The table lists density and lattice parameter a for 11 crystals of space group Pnnm, calculated with PET-MAD-S 1.6+D3(BJ) in UPET 0.3.1. Mean atomic mass is not a calculated result. It follows from the formula.

```
crystal  density (g/cm³)  mean atomic mass (u)  a (Å)
MgNb2S4             4.51                 48.34  5.774
RuSb2               9.00                114.86  5.969
RuP2                6.29                 54.34  5.107
InS                 5.11                 73.44  4.526
CN                  3.52                 13.01  3.940
FeS2                5.01                 39.99  4.395
FeP2                5.29                 39.26  4.939
Bi2S3               6.65                102.83  3.933
OsP2                9.65                 84.06  5.086
InSe                6.07                 96.90  4.699
GaTeCl              4.44                 77.59  5.873
```

Density tends to be higher where mean atomic mass is higher. GaTeCl and FeP2 go against this: GaTeCl has the higher mean atomic mass (77.59 u against 39.26 u) but the lower density (4.44 g/cm³ against 5.29 g/cm³). The volume per atom is 29.0 Å³ for GaTeCl and 12.3 Å³ for FeP2. This outweighs the heavier atoms of GaTeCl, so GaTeCl is the less dense of the two. The same holds for Bi2S3 and OsP2, with 102.83 u and 84.06 u for mean atomic mass, and 6.65 g/cm³ and 9.65 g/cm³ for density. So Bi2S3 combines the higher mean atomic mass with the lower density. Although its atoms are heavier, Bi2S3 is less dense than OsP2. The reason is its larger volume per atom, 25.7 Å³ against 14.5 Å³.